### Table of density of states near the Fermi level and Fermi velocity for crystals of space group I4/mmm

In the following table, 8 crystals of space group I4/mmm are compared by their density of states near the Fermi level and Fermi velocity, as calculated with HSE06 in the unnamed plane-wave code. The calculations start from structures previously relaxed with r2SCAN. The chemical formula fixes the mean atomic mass, so this quantity requires no calculation.

```
crystal,DOS within 0.2 eV of the Fermi level (states/eV per atom),mean atomic mass (u),mean Fermi velocity (×10⁵ m/s)
Cu2AgAu,0.236,107.98,13.63
Pt2Ge,0.217,154.26,12.50
Pd3Sn,0.266,109.49,10.25
Pt,0.905,195.08,7.92
Ni3Sn,0.359,73.70,6.97
V2In,0.447,72.23,5.39
TaAu2,0.475,191.63,5.14
Pd2W,0.368,132.23,2.66
```

The highest Fermi velocity belongs to Cu2AgAu (13.63 ×10⁵ m/s), the lowest to Pd2W (2.66 ×10⁵ m/s). As a rule, though with some exceptions, the Fermi velocity is lower for crystals whose density of states near the Fermi level is higher. The tendency does not hold for Pt and Pd2W: Pt has the higher density of states near the Fermi level of the two, 0.905 states/eV per atom against 0.368 states/eV per atom, but its Fermi velocity, 7.92 ×10⁵ m/s, is higher than that of Pd2W, 2.66 ×10⁵ m/s.